Here we give the effective electron mass and band gap for 10 crystals that contain oxygen. These are calculated values, obtained with PBE in SIESTA 5.4.2. All calculations start from structures previously relaxed with PBEsol. The mean atomic mass is not a calculated result. It follows directly from the chemical formula.

```
crystal	electron mass (mₑ)	band gap (eV)	mean atomic mass (u)
HfCdB2O6 (R-3)	0.6	4.1	41
LaLuO3 (P2_1/m)	1.4	3.9	72
CaHf4Zn2SnO12 (Immm)	0.8	3.6	60
Zr2HfO6 (I4/mmm)	0.8	3.4	51
KHf2BiO6 (Pmm2)	1.3	3.3	70
Mg3GaInO6 (R3m)	0.3	2.2	32
Ti4SN4O (Cm)	1.0	1.8	30
SiGe2SnO8 (Pm)	0.3	1.5	35
LiAuRe2O8 (I-4)	0.8	1.3	59
LiAg3O2 (Ibam)	1.4	0.8	60
```

Where the effective electron mass is larger, the mean atomic mass is usually higher too. Compare Ti4SN4O and HfCdB2O6. The effective electron mass of Ti4SN4O (1.0 mₑ) is larger than that of HfCdB2O6 (0.6 mₑ), but the mean atomic mass of Ti4SN4O (30 u) is lower than that of HfCdB2O6 (41 u).